This table collects calculated formation energy, band gap and mean nearest-neighbour distance for 9 crystals that contain gallium. The calculations used MS2 and were carried out in GPAW.

```
crystal           formation energy (eV/atom)  band gap (eV)  mean nearest-neighbour distance (Å)
GaBN2 (R3m)                            -0.39           2.93                               1.6533
GaB3P4 (P-43m)                         -0.25           0.80                               2.0524
Ga3SbAs2 (I-4m2)                       -0.24           0.42                               2.5065
GaAlP2 (R3m)                           -0.59           1.94                               2.3706
ScGaN2 (P3m1)                          -1.03           2.10                               2.0081
GaP (WC type)                           0.15           0.00                               2.5942
Ga4C (Pm-3m)                            0.68           0.00                               2.3324
AlGaAg2Se4 (I-4)                       -0.51           1.12                               2.4632
Al3GaP4 (P-43m)                        -0.68           2.02                               2.3707
```

As a rule, the formation energy falls as the band gap rises, although individual crystals deviate. One exception is GaBN2 compared with GaAlP2. Its band gap of 2.93 eV exceeds the 1.94 eV of GaAlP2, while its formation energy of -0.39 eV/atom is higher than the -0.59 eV/atom of GaAlP2. The largest and smallest values of formation energy are found for Ga4C (0.68 eV/atom) and ScGaN2 (-1.03 eV/atom) respectively.